Calculated maximum zone-centre phonon frequency without LO shift, density and formation energy for crystals that contain oxygen

In the following table, 10 crystals that contain oxygen are compared by their maximum zone-centre phonon frequency without LO shift, density and formation energy. These values come from calculations with SevenNet-0 in SevenNet 0.13.0.

```
crystal     structure  max. phonon at Γ, no LO shift (cm⁻¹)  density (g/cm³)  formation energy (eV/atom)
SrCaZrSnO6       P4mm                                 746.6              5.0                      -2.679
LuGaO3           C2/m                                 687.2              7.4                      -2.817
TaRuO4           Cmmm                                 680.0              8.4                      -1.968
BaCaNb2O6      P4/mmm                                 658.2              5.5                      -2.739
Zr2GeO6        I4/mmm                                 628.5              6.0                      -2.519
TaO2           rutile                                 605.6              9.8                      -2.626
Sn2TeO5          C2/c                                 592.4              6.2                      -1.167
TiTaNb2O8          Pm                                 574.0              6.3                      -2.666
Na2CuAgO4        Amm2                                 558.5              3.9                      -0.841
SrLaCuTeO6      F-43m                                 542.3              6.5                      -1.937
```

When the crystals are compared, those with a higher formation energy usually show a lower maximum zone-centre phonon frequency without LO shift, though there may be exceptions. An exception is TaRuO4: its formation energy is higher than that of TiTaNb2O8 (-1.968 eV/atom against -2.666 eV/atom), yet its maximum zone-centre phonon frequency without LO shift is higher (680.0 cm⁻¹ against 574.0 cm⁻¹). Looking at the formation energy, the two ends of the range are Na2CuAgO4 with -0.841 eV/atom and LuGaO3 with -2.817 eV/atom.